# Calculated volume per atom, formation energy and band gap of crystals of space group P1 that contain phosphorus

Listed here are volume per atom, formation energy and band gap for 9 crystals of space group P1 that contain phosphorus. They were obtained from calculations with the unnamed code at the r2SCAN level. Mean atomic masses follow from the formula of each crystal and are not results of the calculations.

\begin{tabular}{lrrrr}
\hline
crystal & mean atomic mass (u) & volume per atom (Å³) & formation energy (eV/atom) & band gap (eV) \\
\hline
Al5Ga2InAs2P6 & 45.3 & 21.66 & -0.6048 & 1.82 \\
AlGaInP3 & 50.7 & 22.07 & -0.5265 & 1.76 \\
Al4Ga2SbAs3P2 & 54.7 & 22.95 & -0.5331 & 1.52 \\
Cd2SiGeAsP3 & 61.7 & 22.49 & -0.2154 & 1.41 \\
AlGaIn2AsP3 & 61.8 & 23.58 & -0.4679 & 1.33 \\
Mg2GeSnAs3P & 62.0 & 25.45 & -0.3902 & 1.31 \\
Al4Ga2Sb3AsP2 & 62.5 & 24.92 & -0.4124 & 1.24 \\
AlGa10InAs2P10 & 54.1 & 21.30 & -0.3393 & 0.81 \\
AlIn5SbAs3PN & 82.7 & 25.43 & -0.2802 & 0.00 \\
\hline
\end{tabular}

The volume per atom ranges from 21.30 Å³ for AlGa10InAs2P10 to 25.45 Å³ for Mg2GeSnAs3P. Crystals with a higher mean atomic mass tend to have a larger volume per atom as well, though not in every case. A counterexample is Cd2SiGeAsP3 against Al4Ga2SbAs3P2: its mean atomic mass is higher (61.7 u against 54.7 u), but its volume per atom of 22.49 Å³ is smaller than the 22.95 Å³ of Al4Ga2SbAs3P2. The 6 crystals that contain gallium have a mean volume per atom of 22.75 Å³. For the others the mean is 24.46 Å³. These calculations do not establish whether all of these crystals can be made. Some exist only on paper.